Point defects in crystals that contain selenium: gap between filled and empty levels, maximum atomic spin moment, outward shift of the neighbours and maximum shift of a host atom

This table gathers the gap between filled and empty levels, maximum atomic spin moment, outward shift of the neighbours and maximum shift of a host atom of 9 point defects in crystals that contain selenium, all computed at the r2SCAN level with VASP 6.6.1.

<table>
<tr><th>crystal</th><th>crystal structure</th><th>defect</th><th>gap between filled and empty levels (eV)</th><th>max. spin moment of an atom (μB)</th><th>mean outward shift of neighbours (Å)</th><th>max. shift of a host atom (Å)</th></tr>
<tr><td>InAgSe2</td><td>I-42d</td><td>Se-on-Ag antisite, cell of 32 atoms</td><td>0.00</td><td>0.4</td><td>0.08</td><td>0.792</td></tr>
<tr><td>GaSe</td><td>–</td><td>Ga-on-Se antisite, sheet, cell of 36 atoms</td><td>0.00</td><td>0.2</td><td>0.15</td><td>0.181</td></tr>
<tr><td>FeSe2</td><td>Pnnm</td><td>Se-on-Fe antisite, cell of 24 atoms</td><td>0.00</td><td>0.5</td><td>0.21</td><td>0.234</td></tr>
<tr><td>Pb4Se3S</td><td>P4/mmm</td><td>Se-on-Pb antisite (next to 4 S and 2 Se), cell of 32 atoms</td><td>0.00</td><td>0.7</td><td>−0.05</td><td>0.420</td></tr>
<tr><td>Cs2Se</td><td>Pnma</td><td>Cs vacancy (4-fold site), cell of 23 atoms</td><td>0.00</td><td>0.1</td><td>0.15</td><td>0.427</td></tr>
<tr><td>Mg4CdSe5</td><td>R3m</td><td>Mg vacancy (site 3 of 4), cell of 29 atoms</td><td>0.00</td><td>0.3</td><td>0.03</td><td>0.045</td></tr>
<tr><td>Cr4AlCuSe8</td><td>F-43m</td><td>Cu-on-Se antisite (next to 3 Cr and 1 Cu), cell of 28 atoms</td><td>0.00</td><td>3.3</td><td>0.07</td><td>0.286</td></tr>
<tr><td>Mg2BeSeS2</td><td>P3m1</td><td>Be vacancy, cell of 23 atoms</td><td>0.26</td><td>0.4</td><td>0.26</td><td>0.399</td></tr>
<tr><td>Mg2SeS</td><td>R3m</td><td>Mg vacancy (next to 3 S and 1 Se), cell of 31 atoms</td><td>0.36</td><td>0.4</td><td>0.21</td><td>0.370</td></tr>
</table>

Of all the entries, the Se-on-Ag antisite in InAgSe2 shows the largest maximum shift of a host atom and the Mg vacancy in Mg4CdSe5 the smallest: 0.792 Å against 0.045 Å. In this table, the gap between filled and empty levels and the maximum shift of a host atom show no clear relation to each other.